# Elastic constant C44 and bulk modulus in crystals of space group P3m1

With SevenNet-l3i5 in SevenNet 0.13.0, we calculate the elastic constant C44 and bulk modulus of 13 crystals of space group P3m1 and list them below.

| crystal | C44 (GPa) | bulk modulus (GPa) |
|---|---|---|
| K2Pb2CS | 6.5 | 17.69 |
| Ge3Sn4Pb | 9.1 | 46.47 |
| Mg2Cd2SeS3 | 14.1 | 50.30 |
| Mg4MnS5 | 16.4 | 56.96 |
| Si11Pb | 26.1 | 70.75 |
| Ni3Cu3Se5S | 6.7 | 74.04 |
| GaB2As3 | 36.6 | 81.35 |
| Cu9AuSn2 | 19.2 | 87.31 |
| Si7GeC8 | 106.1 | 209.29 |
| Zr2HfCN2 | 139.6 | 243.39 |
| WSiC2 | 14.2 | 244.42 |
| VWC | 100.6 | 259.69 |
| HfMoN | 87.9 | 279.66 |

Crystals with a higher elastic constant C44 mostly have a higher bulk modulus as well. Compare GaB2As3 and WSiC2. The elastic constant C44 of GaB2As3 is higher, 36.6 GPa against 14.2 GPa, but its bulk modulus is lower: 81.35 GPa against 244.42 GPa. We find the highest bulk modulus for HfMoN, at 279.66 GPa, and the lowest bulk modulus for K2Pb2CS, at 17.69 GPa.